Computed effective hole mass and minimum direct gap of crystals that contain lead

For 10 crystals that contain lead, the effective hole mass and minimum direct gap given below were computed with SIESTA at the PBEsol level. Unlike the other columns, the mean atomic mass is determined by the formula alone and not by the calculations.

\begin{tabular}{lrrr}
\hline
crystal & hole mass (mₑ) & minimum direct gap (eV) & mean atomic mass (u) \\
\hline
BaZr2PbO6 (Amm2) & 1.601 & 3.70 & 62.3 \\
ScTaPb2O6 (Amm2) & 0.538 & 2.58 & 73.6 \\
Sc2SnPbO6 (R3) & 2.402 & 2.25 & 51.2 \\
La2PbS4 (I-42d) & 0.882 & 2.15 & 87.6 \\
Zr2ZnPbS6 (Pmm2) & 0.749 & 1.62 & 64.7 \\
TlPbBr3 (cubic perovskite) & 0.123 & 1.40 & 130.3 \\
MgZn4PbS6 (R3m) & 1.490 & 1.32 & 57.1 \\
Zn4PbSeS4 (R3m) & 0.479 & 1.30 & 67.6 \\
CdPbTeS (P3m1) & 0.398 & 1.19 & 119.8 \\
HgPb2S3 (P3m1) & 0.812 & 0.66 & 118.5 \\
\hline
\end{tabular}

The effective hole mass ranges from 0.123 mₑ for TlPbBr3 to 2.402 mₑ for Sc2SnPbO6. A larger effective hole mass is, for the most part, accompanied by a lower mean atomic mass. A counterexample is given by HgPb2S3 and Zn4PbSeS4. With an effective hole mass of 0.812 mₑ, HgPb2S3 exceeds Zn4PbSeS4 (0.479 mₑ) in this respect, but its mean atomic mass, 118.5 u, is higher than the 67.6 u found for Zn4PbSeS4. Averaged over the 3 crystals that contain oxygen, the effective hole mass is 1.514 mₑ. The other crystals average 0.705 mₑ.